This section reports calculated values of the volume per atom, minimum direct gap and effective electron mass for 6 crystals that contain indium. All calculations were carried out in SIESTA at the PBE level.

| crystal | volume per atom (Å³) | minimum direct gap (eV) | electron mass (mₑ) |
|---|---|---|---|
| Al5InAs3P3 (Cm) | 23.305 | 1.4 | 0.35 |
| CsInO2 (P6_3/mmc) | 17.654 | 1.8 | 0.28 |
| Sc2GaIn2N5 (Cm) | 11.952 | 1.5 | 0.17 |
| RbSrInP2 (P-4m2) | 37.564 | 0.6 | 0.21 |
| GaInS3 (Cm) | 22.351 | 1.0 | 0.17 |
| Al2GaIn4P7 (R3m) | 24.367 | 0.8 | 0.10 |

The minimum direct gap and the volume per atom show a broad tendency to run in opposite directions. Crystals with a larger minimum direct gap mostly have a smaller volume per atom. A counterexample is provided by Al5InAs3P3 and GaInS3. The former has the larger minimum direct gap, 1.4 eV as opposed to 1.0 eV, but the larger volume per atom, 23.305 Å³ as opposed to 22.351 Å³. Separating out the 3 crystals that contain phosphorus gives a mean volume per atom of 28.412 Å³ for this subset and 17.319 Å³ for the others. Of all crystals listed, RbSrInP2 shows the largest volume per atom (37.564 Å³). At the other end of the range stands Sc2GaIn2N5, with 11.952 Å³.